# Transverse speed of sound and longitudinal speed of sound of crystals that contain iodine: Calculated Values

The transverse speed of sound and longitudinal speed of sound of 8 crystals that contain iodine were computed in VASP at the r2SCAN level and are listed here.

```json
[
  {"crystal": "CsGeI2F (P4/mmm)", "transverse speed of sound (km/s)": 1.79, "longitudinal speed of sound (km/s)": 3.19},
  {"crystal": "K4ICl3 (Pm-3m)", "transverse speed of sound (km/s)": 1.97, "longitudinal speed of sound (km/s)": 3.51},
  {"crystal": "CsGeI2Br (P4/mmm)", "transverse speed of sound (km/s)": 1.72, "longitudinal speed of sound (km/s)": 2.95},
  {"crystal": "CsGeI2Cl (P4/mmm)", "transverse speed of sound (km/s)": 1.78, "longitudinal speed of sound (km/s)": 3.10},
  {"crystal": "K2ICl (P4/mmm)", "transverse speed of sound (km/s)": 1.74, "longitudinal speed of sound (km/s)": 3.11},
  {"crystal": "Cs2SnI6 (Fm-3m)", "transverse speed of sound (km/s)": 1.09, "longitudinal speed of sound (km/s)": 1.95},
  {"crystal": "CsPbI3 (P4/mbm)", "transverse speed of sound (km/s)": 1.19, "longitudinal speed of sound (km/s)": 2.30},
  {"crystal": "CsSnI3 (cubic perovskite)", "transverse speed of sound (km/s)": 1.43, "longitudinal speed of sound (km/s)": 2.60}
]
```

The transverse speed of sound and the longitudinal speed of sound mostly rise together across the table. The tendency fails for CsGeI2Cl and K2ICl. Although CsGeI2Cl has the higher transverse speed of sound, 1.78 km/s against 1.74 km/s, its longitudinal speed of sound of 3.10 km/s is lower than the 3.11 km/s of K2ICl.